# Calculated band gaps of crystals that contain rhenium

The table below lists the band gaps of 6 crystals that contain rhenium, as calculated with LDA in VASP. A prior relaxation with PBE provided the crystal structures on which these calculations are based. No calculation is needed for the mean atomic mass, since it follows from the formula alone.

```
crystal            band gap (eV)  mean atomic mass (u)
Ba2NaReO6 (Fm-3m)           1.85                 57.99
Ba2LiReO6 (Fm-3m)           1.81                 56.38
Ba2TlReO6 (Fm-3m)           0.20                 76.12
TiTaRe2 (Heusler)           0.00                150.31
Ba2InReO6 (Fm-3m)           0.00                 67.17
CrReO6 (P4/mmm)             0.00                 41.77
```

Within this set of crystals, the mean atomic mass does not depend on the band gap in any evident manner. These calculations leave open whether all the crystals can be made, since some of them have so far existed only on paper.